Comparing net spin moments per atom in crystals that contain caesium

The table below collects the net spin moments per atom for 7 crystals that contain caesium, computed with PBEsol in CP2K 2026.2. Just so it's clear where the structures come from, they had been relaxed with PBE beforehand, not with the method used for these values. One column doesn't come from the calculations at all. The mean atomic mass follows directly from each formula.

| crystal | mean atomic mass (u) | net moment per atom (μB) |
|---|---|---|
| Cs2TlNiF6 (Fm-3m) | 64.29 | 0.106 |
| Cs4CrPtF12 (R-3m) | 55.93 | 0.111 |
| Cs2VTlF6 (Fm-3m) | 63.51 | 0.200 |
| CsCrP2Se7 (C2) | 72.70 | 0.273 |
| Cs3CoF6 (Fm-3m) | 57.17 | 0.400 |
| Cs2MnTlF6 (Fm-3m) | 63.91 | 0.400 |
| Cs2TlFeF6 (Fm-3m) | 64.00 | 0.500 |

Here the mean atomic mass doesn't say much about the net spin moment per atom, and the two don't line up in any clear way. Similar mean atomic mass doesn't mean similar net spin moment per atom, as Cs2TlNiF6 (64.29 u) and Cs2TlFeF6 (64.00 u) show with a net spin moment per atom of 0.106 μB and 0.500 μB respectively. If we look down the net spin moment per atom column, Cs2TlFeF6 has the largest net spin moment per atom, 0.500 μB, while Cs2TlNiF6 has the smallest net spin moment per atom, 0.106 μB.